# Effective hole mass and band gap for a set of crystals that contain aluminium

Below are calculated values of effective hole mass and band gap for 13 crystals that contain aluminium. The calculations used PBE+D3(BJ) in Quantum ESPRESSO. Structures were relaxed beforehand with PBEsol.

| crystal | hole mass (mₑ) | band gap (eV) |
|---|---|---|
| Al5GaN6 (P31m) | 0.64 | 3.77 |
| Al3InO6 (R3) | 2.13 | 3.73 |
| Al2GaInO6 (R3) | 1.86 | 3.28 |
| AlGaIn2O6 (R3) | 1.71 | 2.22 |
| Al6SbAs3P2 (P31m) | 0.33 | 1.66 |
| Al2GaP3 (P3m1) | 0.29 | 1.57 |
| AlGa4In2P7 (Imm2) | 0.25 | 1.37 |
| AlInCdO4 (R3m) | 2.59 | 1.09 |
| Al2CuAgSe4 (I-4) | 0.36 | 0.98 |
| Al6BiSbAs4 (C222) | 0.18 | 0.91 |
| Al2GaP2N (Imm2) | 0.32 | 0.83 |
| Al2GaSbP2 (Imm2) | 0.24 | 0.76 |
| AlGaSbAs (R3m) | 0.12 | 0.41 |

The largest band gap here is 3.77 eV, for Al5GaN6. The smallest is 0.41 eV, for AlGaSbAs. Crystals with a larger effective hole mass mostly have a larger band gap as well. The tendency has exceptions. Compare AlInCdO4 with Al5GaN6. The effective hole mass of AlInCdO4 is larger, at 2.59 mₑ versus 0.64 mₑ. Its band gap, at 1.09 eV versus 3.77 eV, is smaller all the same.